Computed with optB86b-vdW (VASP): minimum direct gap and minimum optical phonon frequency for 10 crystals of three elements.

| crystal | structure | minimum direct gap (eV) | min. optical phonon at Γ (cm⁻¹) |
|---|---|---|---|
| ZrHfSe4 | P-4m2 | 0.3 | −43.78 |
| Sc2AlN3 | I4/mmm | 0.4 | 116.65 |
| TiSnS4 | P-3m1 | 0.6 | 27.07 |
| AlAgTe2 | I-42d | 1.1 | 25.98 |
| Al2CS | R3m | 1.8 | 145.88 |
| Sc2InN3 | P-3m1 | 2.1 | 120.50 |
| BaSrTe2 | R-3m | 2.1 | 81.14 |
| SrCaO4 | I422 | 3.0 | 169.62 |
| ZrHfO4 | P-4m2 | 4.3 | 89.87 |
| Ca2SiO4 | I4/mmm | 5.1 | 198.44 |

Ca2SiO4 tops the table in minimum direct gap with 5.1 eV, while ZrHfSe4 sits at the bottom with 0.3 eV. The minimum optical phonon frequency and the minimum direct gap tend to move together: higher minimum optical phonon frequency, larger minimum direct gap.

Al2CS breaks the pattern relative to ZrHfO4, with a higher minimum optical phonon frequency (145.88 cm⁻¹ vs 89.87 cm⁻¹) but a smaller minimum direct gap (1.8 eV vs 4.3 eV). Averaged over the 3 crystals that contain oxygen, the minimum direct gap is 4.1 eV, against 1.2 eV for the rest. Where the table lists a negative frequency, read it as imaginary. The structure is then not stable in this form.